The band gap and formation energy in the following table were computed in GPAW with r2SCAN, for 9 crystals of space group C2/m that contain lead.

```json
[
  {"crystal": "Sr2HfPbO6", "band gap (eV)": 2.82, "formation energy (eV/atom)": -2.782},
  {"crystal": "Mg3Zn2Pb3S8", "band gap (eV)": 1.25, "formation energy (eV/atom)": -1.004},
  {"crystal": "Pb2SeS", "band gap (eV)": 0.64, "formation energy (eV/atom)": -0.674},
  {"crystal": "Cd2Pb3Te2Se3", "band gap (eV)": 0.45, "formation energy (eV/atom)": -0.553},
  {"crystal": "SnPb5S6", "band gap (eV)": 0.38, "formation energy (eV/atom)": -0.636},
  {"crystal": "GeSn4PbTe6", "band gap (eV)": 0.34, "formation energy (eV/atom)": -0.243},
  {"crystal": "Ba3Ge2Pb7", "band gap (eV)": 0.00, "formation energy (eV/atom)": -0.431},
  {"crystal": "Hg2Pb3Te5", "band gap (eV)": 0.00, "formation energy (eV/atom)": -0.299},
  {"crystal": "Cd5PbTe6", "band gap (eV)": 0.00, "formation energy (eV/atom)": -0.414}
]
```

On the whole, the band gap tends to be smaller where the formation energy is higher. Compare GeSn4PbTe6 and Ba3Ge2Pb7: the formation energy is higher for GeSn4PbTe6 (−0.243 eV/atom, against −0.431 eV/atom), but the band gap is larger (0.34 eV, against 0.00 eV).

GeSn4PbTe6 has the highest formation energy in the table, −0.243 eV/atom, and Sr2HfPbO6 the lowest, −2.782 eV/atom. Taking the 4 crystals that contain tellurium on their own, their formation energy averages −0.377 eV/atom, against −1.105 eV/atom for the rest.